Here we collect the ionisation energy and band gap of 8 films that contain oxygen. The values come from calculations with PBE0@PBE, run in GPAW. These calculations start from structures relaxed beforehand with PBEsol.

```
crystal      crystal structure    film  ionisation energy (eV)  band gap (eV)
HfO2(100)             P4_2/nmc   8.9 Å                   6.635          5.623
Al2O3(0001)               R-3c   4.3 Å                   7.289          5.768
LiAlO2(001)           P4_12_12  14.1 Å                   8.056          6.360
HfMoO5(100)             Pmn2_1   9.6 Å                   8.560          3.945
ZrO2(001)               P2_1/c  10.4 Å                   8.629          6.196
BeO(10-10)            wurtzite   7.0 Å                   8.783          7.972
YTaO4(010)                P2/c  16.3 Å                   9.229          6.745
HfSiO4(110)           I4_1/amd   7.0 Å                   9.525          6.853
```

In this table, the ionisation energy of HfSiO4(110) is the highest, at 9.525 eV. That of HfO2(100) is the lowest, at 6.635 eV. There is a trend between the ionisation energy and the band gap. Crystals with a higher ionisation energy mostly show a larger band gap. An exception is HfMoO5(100). Its ionisation energy of 8.560 eV is higher than the 7.289 eV of Al2O3(0001). Its band gap of 3.945 eV is smaller than the 5.768 eV of Al2O3(0001). Compare HfMoO5(100) and ZrO2(001). Their ionisation energy is almost equal, at 8.560 eV and 8.629 eV. Their band gap differs, at 3.945 eV and 6.196 eV.